This table covers 9 crystals that contain tin. It shows the mean nearest-neighbour distance, formation energy and minimum direct gap of each. The values were computed with HSE06, using VASP.

| crystal | structure | mean nearest-neighbour distance (Å) | formation energy (eV/atom) | minimum direct gap (eV) |
|---|---|---|---|---|
| Sn3PbTe4 | Pm-3m | 3.1981 | −0.3137 | 0.2 |
| CdCu2SnSe4 | I-4 | 2.4871 | −0.4983 | 0.7 |
| CdCu2SnS4 | I-42m | 2.3794 | −0.5239 | 1.2 |
| MgSnAsP | I2_12_12_1 | 2.5515 | −0.3891 | 1.7 |
| SrCaSn2O6 | P4/mmm | 2.1848 | −2.2280 | 3.4 |
| SrSnO3 | Imma | 2.1438 | −2.3137 | 3.6 |
| BaSnPbO4 | Cmc2_1 | 2.1611 | −1.8610 | 4.4 |
| BaSrSnO4 | Cmc2_1 | 2.1901 | −2.4512 | 4.5 |
| Ba2TiSnO6 | Fm-3m | 2.1626 | −2.7951 | 4.6 |

Sn3PbTe4 has the largest mean nearest-neighbour distance in the table, at 3.1981 Å. SrSnO3 has the smallest, at 2.1438 Å. The mean nearest-neighbour distance mostly grows with the formation energy. A few crystals may break this pattern. BaSnPbO4 and BaSrSnO4 go against this tendency. BaSnPbO4 has the higher formation energy, −1.8610 eV/atom against −2.4512 eV/atom. Yet its mean nearest-neighbour distance is smaller, 2.1611 Å against 2.1901 Å.